Computed densities of states near the Fermi level for crystals of space group P-62m

We calculated the densities of states near the Fermi level of 8 crystals of space group P-62m with r2SCAN, using GPAW, and collected the results in the table. The mean atomic mass column needs no calculation of the crystal. The formula fixes it.

| crystal | mean atomic mass (u) | DOS within 0.2 eV of the Fermi level (states/eV per atom) |
|---|---|---|
| NbCoSi | 60.0 | 0.761 |
| Pd2Si | 80.3 | 0.203 |
| Zr6FeTe2 | 95.4 | 0.795 |
| ZrRuAs | 89.1 | 0.622 |
| ZrO | 53.6 | 0.029 |
| MgGaAu | 97.0 | 0.271 |
| Ge | 72.6 | 0.447 |
| Ti3Pd3Si2Ge | 65.7 | 0.489 |

Compare the mean atomic mass and density of states near the Fermi level columns: no clear pattern links them.